### Crystals of space group Pm: calculated bulk modulus and maximum zone-centre phonon frequency without LO shift

The table below lists the bulk modulus and maximum zone-centre phonon frequency without LO shift of 7 crystals of space group Pm, which I calculated with SevenNet-l3i5 in SevenNet. The column with the mean atomic mass comes from the formula alone.

| crystal | bulk modulus (GPa) | max. phonon at Γ, no LO shift (cm⁻¹) | mean atomic mass (u) |
|---|---|---|---|
| MgZn7Te8 | 43 | 254 | 94 |
| MgZn7Se8 | 54 | 290 | 70 |
| MgZn7S8 | 66 | 358 | 46 |
| ZrNb2Pb3O9 | 115 | 610 | 70 |
| Ni2Pd2SiGe3 | 132 | 349 | 72 |
| Pd2PtRuSi4 | 171 | 366 | 78 |
| Hf4Cr2C3N3 | 202 | 714 | 75 |

Of all entries, Hf4Cr2C3N3 shows the highest maximum zone-centre phonon frequency without LO shift (714 cm⁻¹), while MgZn7Te8 shows the lowest maximum zone-centre phonon frequency without LO shift (254 cm⁻¹). Sorting the table by bulk modulus puts most crystals in a similar order by maximum zone-centre phonon frequency without LO shift, so a higher bulk modulus usually means a higher maximum zone-centre phonon frequency without LO shift. I find that Ni2Pd2SiGe3 and MgZn7S8 break the tendency. Ni2Pd2SiGe3 has the higher bulk modulus (132 GPa to 66 GPa), while its maximum zone-centre phonon frequency without LO shift, 349 cm⁻¹, is lower than that of MgZn7S8, 358 cm⁻¹. Mean maximum zone-centre phonon frequency without LO shift: 301 cm⁻¹ for the 3 crystals that contain magnesium, 510 cm⁻¹ for the others.